Listed here are the mean nearest-neighbour distance and elastic constant C44 of 7 crystals with the wurtzite structure. All values were obtained from PW91 calculations run in SIESTA.

```
crystal  mean nearest-neighbour distance (Å)  C44 (GPa)
BP                                    1.9799        129
ZnO                                   1.9939         57
GaP                                   2.3954         42
AlP                                   2.3929         37
InP                                   2.5885         26
ZnSe                                  2.4752         24
CdSe                                  2.6671         13
```

The largest mean nearest-neighbour distance in the table is found for CdSe (2.6671 Å), and the smallest mean nearest-neighbour distance for BP (1.9799 Å). Elastic constant C44 and mean nearest-neighbour distance run roughly against each other: the crystals with a higher elastic constant C44 mostly have a smaller mean nearest-neighbour distance.

An exception is found for GaP and AlP: GaP has the higher elastic constant C44 of the two (42 GPa against 37 GPa), yet its mean nearest-neighbour distance is larger (2.3954 Å against 2.3929 Å). A steady increase in mean nearest-neighbour distance is seen when one element is replaced by the next one down its group: BP 1.9799 Å, AlP 2.3929 Å, GaP 2.3954 Å, InP 2.5885 Å.